**Results for crystals of space group P3m1 that contain lead: formation energy and band gap**

Calculations with PBE in Quantum ESPRESSO 7.5 gave the formation energy and band gap of 17 crystals of space group P3m1 that contain lead. These values are collected in the table.

| crystal | formation energy (eV/atom) | band gap (eV) |
|---|---|---|
| GePb2C | 1.00 | 0.00 |
| Pb3TeSeS | -0.50 | 0.57 |
| Mg2Pb4SeS5 | -0.69 | 1.32 |
| SnPbBi2 | 0.08 | 0.00 |
| MgPb2SeS2 | -0.78 | 0.58 |
| Ge11Pb | 0.09 | 0.00 |
| BaSrSnPbO6 | -1.75 | 1.66 |
| GePb2SeS2 | -0.43 | 0.50 |
| SiPb3 | 0.42 | 0.00 |
| SnPb2TeS2 | -0.45 | 0.28 |
| ZnPbS2 | -0.53 | 0.92 |
| Cd3Pb3Te4Se2 | -0.36 | 0.58 |
| Ge2Sn3Pb | 0.16 | 0.00 |
| Si5Ge6Pb | 0.13 | 0.00 |
| Si3Sn2Pb3 | 0.39 | 0.00 |
| Si3Ge4Pb | 0.15 | 0.00 |
| ZnPb2SeS2 | -0.48 | 0.73 |

Crystals with a larger band gap mostly have a lower formation energy. Check ZnPbS2 and MgPb2SeS2 for yourself. ZnPbS2 has the larger band gap (0.92 eV, against 0.58 eV for MgPb2SeS2), yet its formation energy (-0.53 eV/atom) is higher than that of MgPb2SeS2 (-0.78 eV/atom). The crystals that contain silicon number 4. They have a mean formation energy of 0.27 eV/atom. For the rest it is -0.36 eV/atom. For GePb2C, the formation energy is 1.00 eV/atom. No other crystal here reaches that. At the other end stands BaSrSnPbO6, with -1.75 eV/atom.

Band gaps calculated with PBE are usually smaller than measured ones.